In this exercise we look at 9 crystals with the half-Heusler structure. Their longitudinal speed of sound, minimum optical phonon frequency, Debye temperature and lattice parameter a were calculated with PET-OMat-S, using UPET, and are listed in the table.

```
crystal  longitudinal speed of sound (km/s)  min. optical phonon at Γ (cm⁻¹)  elastic Debye temperature (K)  a (Å)
BaSrGe                                 3.00                               93                          152.3  7.892
BaSrSn                                 3.01                               90                          153.6  8.249
BaSrSi                                 3.38                               97                          181.5  7.839
LaPtBi                                 3.41                               82                          197.1  6.969
HfPdGe                                 4.42                              159                          283.9  6.139
TiGaAu                                 4.45                              178                          291.8  6.092
AlCoCu                                 4.61                              209                          112.7  5.527
ScNiSb                                 5.44                              196                          398.4  6.103
ZrNiGe                                 5.77                              210                          419.4  5.878
```

A higher longitudinal speed of sound mostly goes with a higher minimum optical phonon frequency in this table. Against this tendency, LaPtBi has a higher longitudinal speed of sound than BaSrGe (3.41 km/s against 3.00 km/s) and still a lower minimum optical phonon frequency (82 cm⁻¹ against 93 cm⁻¹). Of all the crystals listed, ZrNiGe has the highest minimum optical phonon frequency (210 cm⁻¹) and LaPtBi the lowest (82 cm⁻¹).